Tin-doped crystals: maximum atomic spin moment and gap between filled and empty levels

PBE calculations in CP2K gave the maximum atomic spin moment and gap between filled and empty levels listed here for 6 tin-doped crystals.

```
crystal    crystal structure                      defect  max. spin moment of an atom (μB)  gap between filled and empty levels (eV)
YBi2ClO4              P4/mmm  Sn-doped, cell of 32 atoms                              0.56                                     0.659
AlBO3                   R-3c  Sn-doped, cell of 40 atoms                              0.77                                     0.566
Na3CoO3                I-43m  Sn-doped, cell of 28 atoms                              2.68                                     0.185
KNbF6               P4_2/mcm  Sn-doped, cell of 32 atoms                              0.17                                     0.000
Cr4AlCuS8              F-43m  Sn-doped, cell of 28 atoms                              3.25                                     0.000
Al3GaO6                   R3  Sn-doped, cell of 40 atoms                              0.65                                     0.000
```

These data show no clear trend of gap between filled and empty levels with maximum atomic spin moment.